## Ionisation energy and minimum direct gap across films with (110) faces

Below are 11 films with (110) faces. For each one, the table shows the ionisation energy and minimum direct gap that come out of our PBE calculations in VASP 6.6.1.

| crystal | crystal structure | film | ionisation energy (eV) | minimum direct gap (eV) |
|---|---|---|---|---|
| Ge(110) | Ia-3 | 7.5 Å, H-capped | 4.5 | 0.50 |
| InCuSe2(110) | I-42d | 8.3 Å | 5.0 | 0.61 |
| GePb(110) | zinc blende | 4.5 Å | 4.3 | 0.79 |
| InBi(110) | zinc blende | 4.8 Å | 4.4 | 1.05 |
| Si(110) | Ia-3 | 7.1 Å, H-capped | 4.7 | 1.12 |
| AlAs(110) | – | 10 Å, As at the surface | 5.3 | 1.31 |
| CdS(110) | zinc blende | 18.7 Å | 6.0 | 1.35 |
| SnS2(110) | I-42d | 13.0 Å | 6.6 | 1.47 |
| SiGe(110) | zinc blende | 6.0 Å, H-capped | 4.8 | 1.55 |
| SiC(110) | zinc blende | 7.7 Å, H-capped | 5.1 | 2.19 |
| BN(110) | zinc blende | 9.0 Å | 6.6 | 2.70 |

When the ionisation energy goes up, the minimum direct gap mostly goes up with it. Take AlAs(110) and SiGe(110). The ionisation energy of AlAs(110) is higher, 5.3 eV against 4.8 eV, but its minimum direct gap, 1.31 eV, is smaller than that of SiGe(110), 1.55 eV.